# A comparison of density and band gap across crystals that contain antimony

Listed below are the density and band gap of 10 crystals that contain antimony, each of them calculated at the r2SCAN level with the unnamed plane-wave code.

```
crystal	structure	density (g/cm³)	band gap (eV)
Na4HgSb2	R-3m	3.771	1.048
Al3InSb2P2	R3m	3.985	0.897
Al2GaSb3	P3m1	4.624	0.875
Al4SbAsP2	R3m	3.284	0.619
AlGaInSb3	P6_3mc	5.129	0.147
AlIn2BSb4	Cm	5.396	0.000
Ta3Sb	Pm-3n	15.087	0.000
CaSbO3	cubic perovskite	4.918	0.000
Ca3Ag2AuSb2P	Pm	6.496	0.000
Th5Sb3	P6_3/mcm	10.276	0.000
```

Broadly speaking, the density falls as the band gap rises in this set, so that crystals with a larger band gap mostly show a lower density. The comparison between Al3InSb2P2 and Al4SbAsP2 does not fit this picture. The band gap of Al3InSb2P2 is 0.897 eV, larger than the 0.619 eV of Al4SbAsP2, but the density of Al3InSb2P2 is higher, at 3.985 g/cm³ compared with 3.284 g/cm³.